## Calculated effective hole mass, effective electron mass and minimum direct gap of crystals of three elements

Calculations with vdW-DF-cx in SIESTA 5.4.2 were made for 13 crystals of three elements, and the effective hole mass, effective electron mass and minimum direct gap obtained from them are listed below. All structures used here had first been relaxed with PBE+D3(BJ). The column with the mean atomic mass did not come from the calculations but from the formulas.

| crystal | structure | hole mass (mₑ) | mean atomic mass (u) | electron mass (mₑ) | minimum direct gap (eV) |
|---|---|---|---|---|---|
| WTeSe | P-6m2 | 0.61 | 130.14 | 0.483 | 0.640 |
| InSbI6 | R3 | 1.05 | 124.75 | 0.878 | 1.608 |
| YSbI6 | R3 | 1.27 | 121.51 | 2.077 | 2.562 |
| SbAsI6 | R3 | 0.86 | 119.76 | 0.562 | 1.869 |
| ScSbI6 | R3 | 0.95 | 116.01 | 2.219 | 2.128 |
| In2SeS | Cm | 0.18 | 85.17 | 0.098 | 0.513 |
| AlInSe3 | Cm | 0.57 | 75.74 | 0.358 | 1.293 |
| Sn5Se3S7 | Cm | 0.54 | 70.33 | 0.316 | 0.919 |
| Ga3Se3N | P-62m | 1.64 | 65.73 | 0.261 | 1.552 |
| GaInS2 | P-6m2 | 0.35 | 62.17 | 0.159 | 1.018 |
| Ga3SeS2 | C2/m | 0.32 | 58.71 | 0.158 | 1.260 |
| Ti2Sn3S10 | C2/m | 0.57 | 51.50 | 0.866 | 0.659 |
| AlInS3 | Cm | 0.74 | 47.60 | 0.396 | 1.850 |

Among the crystals of the table, YSbI6 had the largest minimum direct gap, at 2.562 eV, and In2SeS the smallest, at 0.513 eV. As a tendency, the minimum direct gap increased along with the effective hole mass across the table. An exception was found in WTeSe and Ga3SeS2. Although the effective hole mass was larger for WTeSe (0.61 mₑ) than for Ga3SeS2 (0.32 mₑ), the minimum direct gap of WTeSe was smaller: 0.640 eV against 1.260 eV. Ga3Se3N and SbAsI6 also ran against the tendency. Ga3Se3N had the larger effective hole mass, 1.64 mₑ against 0.86 mₑ, but its minimum direct gap was smaller, 1.552 eV compared with 1.869 eV. For the 4 crystals that contain antimony, the mean minimum direct gap was 2.042 eV. For the rest of the table it was 1.078 eV.